Listed: mean nearest-neighbour distance, longitudinal speed of sound and shear modulus of 21 crystals that contain cobalt, computed with HSE06 in the unnamed code.

| crystal | mean nearest-neighbour distance (Å) | longitudinal speed of sound (km/s) | shear modulus (GPa) |
|---|---|---|---|
| CoPtF6 (R-3) | 1.95 | 3.4 | 26 |
| FeCo2Pb (Heusler) | 2.66 | 4.0 | 54 |
| Ti3Co4Cu (R-3m) | 2.43 | 6.2 | 65 |
| AlGa2Co2 (P-3m1) | 2.40 | 6.0 | 74 |
| Co3Pt (Cu3Au type) | 2.62 | 4.3 | 84 |
| Co2IrSn3 (Cmmm) | 2.61 | 5.1 | 85 |
| FeCoRuGe (F-43m) | 2.54 | 5.9 | 87 |
| Hf3VCo4 (Im-3m) | 2.72 | 4.8 | 89 |
| Al4CoNi2Rh (Pmmm) | 2.48 | 6.8 | 93 |
| Nb6CoRh (Pm-3) | 2.61 | 6.2 | 98 |
| HfV3Co4 (Im-3m) | 2.59 | 5.8 | 99 |
| Nb3V3CoRh (R3) | 2.48 | 6.5 | 101 |
| Al2CoNi (Heusler) | 2.49 | 6.9 | 101 |
| TiCo2Si2 (I4/mmm) | 2.30 | 7.7 | 109 |
| NbAl5Co4 (P4/mmm) | 2.48 | 7.6 | 134 |
| ZrTaCo4Si4 (Cmmm) | 2.32 | 7.1 | 137 |
| Al4GaCo5 (P4/mmm) | 2.44 | 7.5 | 145 |
| Nb2CoSi2 (Immm) | 2.39 | 7.7 | 145 |
| LiCo2Si (Heusler) | 2.33 | 7.8 | 146 |
| NbCo2Rh (P4/mmm) | 2.60 | 6.8 | 160 |
| Ti2Co3PtIr2 (C2/m) | 2.61 | 6.0 | 169 |

Where the shear modulus is higher, the longitudinal speed of sound is usually higher as well. The trend is not followed by Ti2Co3PtIr2 and TiCo2Si2. The shear modulus of Ti2Co3PtIr2 is higher (169 GPa, against 109 GPa for TiCo2Si2), while the longitudinal speed of sound of Ti2Co3PtIr2, at 6.0 km/s, is lower than the 7.7 km/s of TiCo2Si2.

A further exception is found for Hf3VCo4 and Ti3Co4Cu: Hf3VCo4 has the higher shear modulus (89 GPa against 65 GPa), yet its longitudinal speed of sound is lower than that of Ti3Co4Cu (4.8 km/s against 6.2 km/s). At 169 GPa, the shear modulus of Ti2Co3PtIr2 is the highest in the table. The lowest is that of CoPtF6, at 26 GPa. Averaged over the 4 crystals that contain silicon, the shear modulus is 134 GPa. Over the remaining crystals it is 98 GPa. Calculations of this kind do not show whether all of these crystals can be made. Some exist only on paper.